# Values of elastic constant C13, elastic constant C33 and Drude plasma energy for crystals of space group P4mm

The table lists elastic constant C13, elastic constant C33 and Drude plasma energy for 7 crystals of space group P4mm. All values were calculated with PBEsol in the unnamed plane-wave code. Calculations of this kind do not show whether all of these crystals can be made. Some exist only on paper.

```
crystal	C13 (GPa)	C33 (GPa)	Drude plasma energy (eV)
TiCoCu2	127	279.3	3.53
HfAlCoRh	148	305.7	3.86
AlCuIrRu	212	242.4	4.33
Cu2PtRh	192	239.2	5.50
Ni2Ru2SiGe	188	357.6	3.40
TaAlNiCu	154	235.6	6.11
TiAlCoPt	160	293.7	4.10
```

- The Drude plasma energy is highest for TaAlNiCu (6.11 eV) and lowest for Ni2Ru2SiGe (3.40 eV).
- Most pairs of crystals follow one pattern. The one with the higher Drude plasma energy has the lower elastic constant C33.
- Compare HfAlCoRh and TiCoCu2. The Drude plasma energy is higher for HfAlCoRh (3.86 eV) than for TiCoCu2 (3.53 eV). The elastic constant C33 is higher for HfAlCoRh (305.7 GPa) than for TiCoCu2 (279.3 GPa).